Table of band gap, volume per atom and formation energy for crystals that contain chlorine

Listed below are the calculated band gap, volume per atom and formation energy of 7 crystals that contain chlorine. All values come from PBE+SOC calculations carried out in SIESTA 5.4.2.

| crystal | structure | band gap (eV) | volume per atom (Å³) | formation energy (eV/atom) |
|---|---|---|---|---|
| CsCl | rock salt | 4.844 | 44.01 | -2.2471 |
| K4I3Cl | Pm-3m | 3.872 | 43.07 | -1.8211 |
| K4ICl3 | Pm-3m | 4.405 | 36.52 | -2.0216 |
| Cs2CdHgCl6 | Fm-3m | 0.765 | 30.73 | -1.5703 |
| CaMgAsCl | Pmm2 | 0.000 | 24.75 | -1.3392 |
| Ag3BrCl2 | P-6m2 | 0.842 | 23.46 | -0.4861 |
| LiCl | rock salt | 6.208 | 17.33 | -1.9273 |

The largest band gap in the table belongs to LiCl, at 6.208 eV, and the smallest to CaMgAsCl, at 0.000 eV. The formation energy broadly runs against the band gap: where the band gap is larger, the formation energy is mostly lower. One exception concerns Ag3BrCl2 and Cs2CdHgCl6. The band gap is larger for Ag3BrCl2 (0.842 eV) than for Cs2CdHgCl6 (0.765 eV), while the formation energy of Ag3BrCl2, at -0.4861 eV/atom, is higher than that of Cs2CdHgCl6, at -1.5703 eV/atom.